This table holds Fermi velocity and density of states near the Fermi level for 10 crystals of two elements. The calculations used optB88-vdW as implemented in Quantum ESPRESSO 7.5. Before the calculations, the structures were relaxed with PBEsol.

| crystal | mean Fermi velocity (×10⁵ m/s) | DOS within 0.2 eV of the Fermi level (states/eV per atom) |
|---|---|---|
| TaSn (P6_3/mmc) | 3.0 | 1.1 |
| ZrAg (CsCl type) | 3.0 | 1.5 |
| ZrAg (R-3m) | 4.1 | 1.0 |
| ZrAg (P4/nmm) | 5.0 | 0.6 |
| NbRe (Cmme) | 5.2 | 0.8 |
| RuMo (WC type) | 5.2 | 0.9 |
| ZrAg (P4/mmm) | 5.3 | 0.9 |
| AuPd (WC type) | 5.6 | 0.6 |
| NbW (Cmme) | 6.6 | 0.6 |
| HfSi2 (P6/mmm) | 7.5 | 0.5 |

Where the density of states near the Fermi level is higher, the Fermi velocity is usually lower. The trend fails for ZrAg (P4/mmm) and ZrAg (P4/nmm). ZrAg (P4/mmm) has the higher density of states near the Fermi level of the two, 0.9 states/eV per atom against 0.6 states/eV per atom. Still, its Fermi velocity is higher, at 5.3 ×10⁵ m/s against 5.0 ×10⁵ m/s.